C-axis phonon-limited resistivities at 300 K computed for crystals that contain nitrogen

For 6 crystals that contain nitrogen, the c-axis phonon-limited resistivities at 300 K were calculated at the r2SCAN level using the unnamed plane-wave code. The results are collected in the following table. The mean atomic mass is not a result of the calculations. It follows directly from the chemical formula.

| crystal | mean atomic mass (u) | c-axis phonon-limited resistivity at 300 K (μΩ cm) |
|---|---|---|
| TiMoN2 (P-6m2) | 43.0 | 130.1 |
| TiVCN (R3m) | 31.2 | 55.0 |
| Zr3N (R-3c) | 71.9 | 49.5 |
| TaMoN (R3m) | 97.0 | 47.7 |
| WMoN (R3m) | 97.9 | 45.9 |
| NbW2CN2 (P3m1) | 83.4 | 40.4 |

In general, the higher the c-axis phonon-limited resistivity at 300 K, the lower the mean atomic mass, although the trend is not strict. The trend does not hold for every pair. TiMoN2 has the higher c-axis phonon-limited resistivity at 300 K (130.1 μΩ cm against 55.0 μΩ cm), yet its mean atomic mass is higher than that of TiVCN (43.0 u against 31.2 u). The c-axis phonon-limited resistivity at 300 K is highest for TiMoN2 and lowest for NbW2CN2, at 130.1 μΩ cm and 40.4 μΩ cm respectively.